The following table contains calculated values: the band gap and effective hole mass of 14 crystals of three elements, obtained with LDA in CP2K 2026.2.

```
crystal,structure,band gap (eV),hole mass (mₑ)
Tl3SbSe3,R3m,0.692,0.250
In2CdS4,spinel,1.053,0.919
SiSnC3,R3m,0.761,0.455
Si2SnO6,C2,3.421,2.764
Na5BrCl4,R-3m,4.106,1.091
AlSbO3,P4mm,0.971,0.395
Na3BS3,C2/c,2.321,1.626
HgPbTe2,P6_3mc,0.399,0.378
KMgP,P4/nmm,1.682,0.647
ZrCoP,half-Heusler,1.318,1.213
Na2ZnSe2,Ibam,1.840,0.452
MgMn3S4,P-4m2,1.022,1.728
Al2Ga3As5,R3m,0.844,0.133
La2CdS4,spinel,0.730,0.629
```

Si2SnO6 shows the largest effective hole mass in the table (2.764 mₑ), while the smallest belongs to Al2Ga3As5 (0.133 mₑ). A tendency can be seen in the table: a larger effective hole mass mostly comes with a larger band gap. An exception is MgMn3S4. Its effective hole mass of 1.728 mₑ exceeds the 0.452 mₑ of Na2ZnSe2, but its band gap, 1.022 eV, is smaller than that of Na2ZnSe2, 1.840 eV.